### Values of maximum zone-centre phonon frequency without LO shift, mean nearest-neighbour distance and minimum direct gap in a set of crystals of space group C2/m

All entries in the table come from LDA calculations in CP2K 2026.2 and give the maximum zone-centre phonon frequency without LO shift, mean nearest-neighbour distance and minimum direct gap of 12 crystals of space group C2/m.

| crystal | max. phonon at Γ, no LO shift (cm⁻¹) | mean nearest-neighbour distance (Å) | minimum direct gap (eV) |
|---|---|---|---|
| AlPN2 | 980.1 | 1.700 | 1.66 |
| GaInCu2O4 | 699.1 | 1.885 | 0.67 |
| ScInCu2O4 | 696.0 | 1.890 | 1.19 |
| Sc2O3 | 686.9 | 2.008 | 3.88 |
| Si | 542.8 | 2.317 | 0.45 |
| CaZnO2 | 526.8 | 2.064 | 3.07 |
| Si2Ge | 510.4 | 2.343 | 1.03 |
| Si3Ge | 510.0 | 2.341 | 0.81 |
| Ca5SeS4 | 288.4 | 2.796 | 2.56 |
| CdSn2PbS4 | 240.6 | 2.759 | 0.52 |
| InBiSe3 | 193.8 | 2.752 | 0.33 |
| As2Te3 | 193.5 | 2.735 | 0.43 |

The maximum zone-centre phonon frequency without LO shift is highest for AlPN2, at 980.1 cm⁻¹, and lowest for As2Te3, at 193.5 cm⁻¹. In most cases, the higher the maximum zone-centre phonon frequency without LO shift, the smaller the mean nearest-neighbour distance. Ca5SeS4 runs against this trend: its maximum zone-centre phonon frequency without LO shift is higher than that of As2Te3 (288.4 cm⁻¹ against 193.5 cm⁻¹), yet its mean nearest-neighbour distance is larger (2.796 Å against 2.735 Å). Grouping the crystals by whether they contain oxygen gives a mean maximum zone-centre phonon frequency without LO shift of 652.2 cm⁻¹ for the 4 that do and 432.4 cm⁻¹ for the others.